### Crystals of four elements: Debye temperature, elastic constant C13 and longitudinal speed of sound

This table collects 14 crystals of four elements together with their Debye temperature, elastic constant C13 and longitudinal speed of sound. The values come from calculations with PET-MAD-S 1.6, run in UPET.

```
crystal      structure  elastic Debye temperature (K)  C13 (GPa)  longitudinal speed of sound (km/s)
TaNbRuC          P-6m2                            365     182.97                               5.473
TiNb2MoN4        P-6m2                            767     121.87                               8.281
Ta2WCN2           P3m1                            551     121.35                               6.074
InCuAgAu          P3m1                            171      86.83                               3.255
MoGePbO6          P312                            350      58.12                               4.939
Si3Ge3Sn2C2        R3m                            373      53.93                               5.438
In5SbAs2P2       I-4m2                            237      45.38                               4.114
GaIn2Sb2N         P3m1                            216      39.86                               3.801
Al2GaIn2P5         R3m                            379      38.31                               5.765
BaCd2TeC          P3m1                            226      35.82                               3.647
GaIn4Sb2P3         R3m                            244      32.88                               4.142
CaMgBiF         P4/nmm                            245      32.43                               3.802
LiZnPTe4           I-4                            163      18.16                               2.821
Cs2Na2PBr         P4mm                            166       9.96                               2.845
```

There is a tendency here: a higher Debye temperature usually goes along with a higher longitudinal speed of sound. Si3Ge3Sn2C2 and TaNbRuC go against this. With 373 K, Si3Ge3Sn2C2 has the higher Debye temperature (for TaNbRuC it is 365 K), but the longitudinal speed of sound of Si3Ge3Sn2C2, 5.438 km/s, is lower than that of TaNbRuC, 5.473 km/s.